**Table of band gaps for crystals that contain germanium**

The table below lists the band gaps of 15 crystals that contain germanium, calculated with PBE0 in VASP 6.6.1. Each crystal structure had first been relaxed with rev-vdW-DF2, and these calculations build on that. The column for the mean atomic mass is taken from the formula rather than from the calculations.

```
crystal              mean atomic mass (u)  band gap (eV)
ZnGeO2 (P4mm)                       42.50           3.23
GeS (Pnma)                          52.34           2.46
Sc2Ge2O5 (P-3m1)                    35.02           2.40
Sc2Ge2S5 (P-3m1)                    43.94           2.06
Sc2Ge2Se2S3 (P3m1)                  54.37           2.00
Sc2Ge2SeS4 (P3m1)                   49.15           1.99
Sc2Ge2Se3S2 (P-3m1)                 59.58           1.89
Sc2Ge2Se5 (P-3m1)                   70.00           1.86
Sc4GeTe7 (P-3m1)                    95.47           1.82
Ge2SeS (Amm2)                       64.07           1.53
GeSn3S4 (Cm)                        69.62           1.46
GeBi4Te7 (P-3m1)                   150.15           1.29
ScGe2SbTe5 (P3m1)                  105.55           1.26
Ge2Sb2Te5 (P-3m1)                  114.09           1.11
ScGaGe2S5 (P3m1)                    46.69           1.08
```

The largest band gap belongs to ZnGeO2, and the smallest to ScGaGe2S5. Crystals with a larger band gap mostly have a lower mean atomic mass. It does not hold for Sc2Ge2Se5 and ScGaGe2S5. Here the crystal with the larger band gap, Sc2Ge2Se5 (1.86 eV against 1.08 eV), is also the one whose mean atomic mass is higher (70.00 u against 46.69 u). Splitting the table helps here: 4 crystals contain tellurium, with a mean band gap of 1.37 eV, against 2.00 eV for the others. In the series Sc2Ge2O5 2.40 eV, Sc2Ge2S5 2.06 eV, Sc2Ge2Se5 1.86 eV, only one element changes, moving down its group, and the band gap goes down at every step.

Whether all of these crystals can be made is not something these calculations show. A few of them exist only on paper.